The following table gives maximum shift of a host atom, maximum gap near the Fermi level and outward shift of the neighbours for 11 point defects in crystals that contain gallium, as calculated by the unnamed code at the PBE level.

```
crystal      crystal structure                                                                  defect  max. shift of a host atom (Å)  max. gap near the Fermi level (eV)  mean outward shift of neighbours (Å)
AlGaIn2O6                P-6m2                                     Al-on-Ga antisite, cell of 40 atoms                          0.059                                1.72                                -0.056
Sc2GaInO6                   R3                       In-on-Sc antisite (site 1 of 2), cell of 40 atoms                          0.069                                2.92                                 0.049
Sc3Al2GaN6                  R3                                     Ga-on-Sc antisite, cell of 24 atoms                          0.117                                2.60                                -0.100
ScGaIn2O6                   R3                       Ga-on-In antisite (site 2 of 2), cell of 40 atoms                          0.155                                2.20                                -0.117
ScGaO3                      Cm                     O vacancy (next to 1 Ga and 3 Sc), cell of 29 atoms                          0.247                                1.85                                -0.035
ScGa3O6                     Cm                              Ga vacancy (site 1 of 3), cell of 29 atoms                          0.363                                2.30                                 0.214
Al3Ga2InTe6                  –                      Te vacancy (next to 3 Al), sheet, cell of 35 atoms                          0.439                                0.65                                -0.363
Sc2GaN3                   P3m1                              Ga vacancy (site 1 of 2), cell of 35 atoms                          0.567                                1.07                                 0.487
GaCuSeS                     Cc  Se vacancy, +0.75% biaxial strain in the (001) plane, cell of 31 atoms                          0.617                                0.57                                 0.035
GaAlSb2                    R3m                    Sb vacancy (next to 1 Al and 3 Ga), cell of 27 atoms                          0.653                                0.41                                -0.133
Al2GaP3                     Cm                              Ga vacancy (site 2 of 2), cell of 23 atoms                          0.858                                1.39                                 0.288
```

Maximum shift of a host atom ranges from 0.059 Å for the Al-on-Ga antisite in AlGaIn2O6 to 0.858 Å for the Ga vacancy in Al2GaP3. A larger maximum shift of a host atom mostly goes with a smaller maximum gap near the Fermi level. The tendency does not hold for the Ga vacancy in ScGa3O6 compared with the Al-on-Ga antisite in AlGaIn2O6. Although the Ga vacancy in ScGa3O6 has the larger maximum shift of a host atom (0.363 Å, against 0.059 Å for the Al-on-Ga antisite in AlGaIn2O6), its maximum gap near the Fermi level of 2.30 eV is larger than the 1.72 eV of the Al-on-Ga antisite in AlGaIn2O6.